**Maximum atomic spin moment and gap between filled and empty levels of point defects in crystals that contain hydrogen**

Here we give the maximum atomic spin moment and gap between filled and empty levels for 10 point defects in crystals that contain hydrogen. These are calculated values, obtained with PBE in Quantum ESPRESSO 7.5.

| crystal | crystal structure | defect | max. spin moment of an atom (μB) | gap between filled and empty levels (eV) |
|---|---|---|---|---|
| Ca2HN | P-3m1 | Si-doped, cell of 36 atoms | 0.28 | 0.00 |
| LiHO | – | H vacancy, sheet, cell of 23 atoms | 0.73 | 0.95 |
| SrMg2FeH8 | P-3m1 | H vacancy (next to 1 Fe), cell of 35 atoms | 0.36 | 0.79 |
| NaLi3H4 | Pm-3m | Hg-doped, cell of 64 atoms | 0.11 | 0.03 |
| CaH2O2 | – | Ca vacancy, sheet, cell of 34 atoms | 0.10 | 0.00 |
| MgH2SeO5 | C2/c | Mg-on-Se antisite, cell of 36 atoms | 0.68 | 0.58 |
| Li4ZnH3N3 | Imm2 | 16.7% C | 0.14 | 0.00 |
| Li4H3BrO3 | P2_1/m | 12.5% Co | 1.69 | 0.42 |
| InHO2 | Pmn2_1 | P-doped, cell of 32 atoms | 0.22 | 0.59 |
| MgZnH4O4 | – | Li-doped, sheet, cell of 40 atoms | 0.05 | 0.00 |

There is a general trend for the maximum atomic spin moment and the gap between filled and empty levels to rise together, although it does not hold for every crystal. The rule does not hold for every pair. Although Li4H3BrO3 with 12.5% Co has the larger maximum atomic spin moment (1.69 μB, compared with 0.36 μB for the H vacancy in SrMg2FeH8), its gap between filled and empty levels of 0.42 eV is smaller than the 0.79 eV of the H vacancy in SrMg2FeH8.